A look at minimum direct gaps in crystals that contain potassium

None of the values below were measured. The minimum direct gaps of these 12 crystals that contain potassium were calculated with WC in Quantum ESPRESSO. These values rest on structures that had already been relaxed with a different method, PBE. The mean atomic mass is not a result of the calculations. It follows directly from the chemical formula.

| crystal | structure | minimum direct gap (eV) | mean atomic mass (u) |
|---|---|---|---|
| K2CO3 | C2/c | 3.776 | 23.03 |
| K2Li3GaO4 | P2_1/c | 3.357 | 23.27 |
| K2PtH6 | Fm-3m | 4.091 | 31.04 |
| KLaTi2O6 | P4/mmm | 2.071 | 36.97 |
| KNaNbSbO6 | Pmmm | 2.002 | 37.27 |
| K5NaSe3 | P-62m | 1.169 | 50.60 |
| KScHf2O6 | Amm2 | 3.707 | 53.70 |
| KBiS2 | R-3m | 1.657 | 78.05 |
| K2Au2I3F3 | Fmm2 | 0.655 | 90.98 |
| K2Au2I3Cl3 | Fmm2 | 0.534 | 95.92 |
| K2Au2I3Br3 | Fmm2 | 0.546 | 109.25 |
| K3Au3Sb2 | R-3m | 1.082 | 118.97 |

As a rule, the minimum direct gap falls as the mean atomic mass rises in this table. KScHf2O6 and KLaTi2O6 go against this tendency. KScHf2O6 has the higher mean atomic mass (53.70 u against 36.97 u), yet its minimum direct gap is larger than that of KLaTi2O6: 3.707 eV compared with 2.071 eV. The minimum direct gap follows no single direction along K2Au2I3F3 0.655 eV, K2Au2I3Cl3 0.534 eV, K2Au2I3Br3 0.546 eV, even though just one element moves down its group.